The table below lists the mean nearest-neighbour distance, work function, net spin moment per atom and density of states near the Fermi level of 6 films that contain platinum, calculated with r2SCAN in the unnamed code.

| crystal | crystal structure | film | mean nearest-neighbour distance (Å) | work function (eV) | net moment per atom (μB) | DOS within 0.2 eV of the Fermi level (states/eV per atom) |
|---|---|---|---|---|---|---|
| GdPt3(111) | Cu3Au type | 9.4 Å | 2.855 | 4.21 | 1.78 | 0.817 |
| GdZrPt6(111) | – | 9 Å, Zr at the surface | 2.798 | 5.15 | 0.89 | 0.833 |
| VPt3(111) | Cu3Au type | 11.3 Å | 2.676 | 5.14 | 0.28 | 1.022 |
| Co3Ni2Pt(001) | I4_1/amd | 15.8 Å | 2.485 | 4.59 | 1.29 | 0.806 |
| Ni4PdPt2(11-20) | R3m | 6.6 Å | 2.464 | 4.64 | 0.70 | 0.714 |
| Fe2Co3Pt(100) | – | 8 Å, Pt at the surface | 2.435 | 4.81 | 2.01 | 0.689 |

At 2.855 Å, the mean nearest-neighbour distance of GdPt3(111) is the largest listed, whereas that of Fe2Co3Pt(100), at 2.435 Å, is the smallest. Crystals with a larger mean nearest-neighbour distance tend to have a higher density of states near the Fermi level as well, though the trend is not strict. Not every pair follows it, however. For GdPt3(111) the mean nearest-neighbour distance is 2.855 Å and for VPt3(111) it is 2.676 Å, so GdPt3(111) has the larger mean nearest-neighbour distance, but its density of states near the Fermi level of 0.817 states/eV per atom is lower than the 1.022 states/eV per atom found for VPt3(111).